Here we compare 10 crystals of space group P4/mmm. For each one the table gives the mean nearest-neighbour distance, effective electron mass and density. The values come from PBE calculations in GPAW 26.7.0.

```
crystal,mean nearest-neighbour distance (Å),electron mass (mₑ),density (g/cm³)
Ba3MgP2O,2.5904,0.2,3.71
SrCaTi2O6,2.1115,0.6,4.42
HfSnPb2O6,2.2344,0.3,9.44
CsPbBr2Cl,3.1729,0.2,4.30
LiGaO2,1.9563,0.1,5.13
NaSnBr2F,2.8386,0.5,3.34
BaZr2PbO6,2.2689,0.9,6.98
Cs2GePbCl6,2.9372,0.3,3.68
K2SnPbCl6,3.0224,0.2,2.87
CdPbF4,2.4376,0.5,7.00
```

The density of HfSnPb2O6 is 9.44 g/cm³. This is the highest value here. The lowest value belongs to K2SnPbCl6, at 2.87 g/cm³. The table shows a trend. The density is usually lower in crystals whose mean nearest-neighbour distance is larger. NaSnBr2F has a mean nearest-neighbour distance of 2.8386 Å and a density of 3.34 g/cm³. CsPbBr2Cl has a larger mean nearest-neighbour distance, 3.1729 Å. Its density, 4.30 g/cm³, is nonetheless higher. This pair goes against the trend. Group the crystals. Those that contain chlorine (3 of them) average 3.62 g/cm³ in density. The remaining ones average 5.72 g/cm³.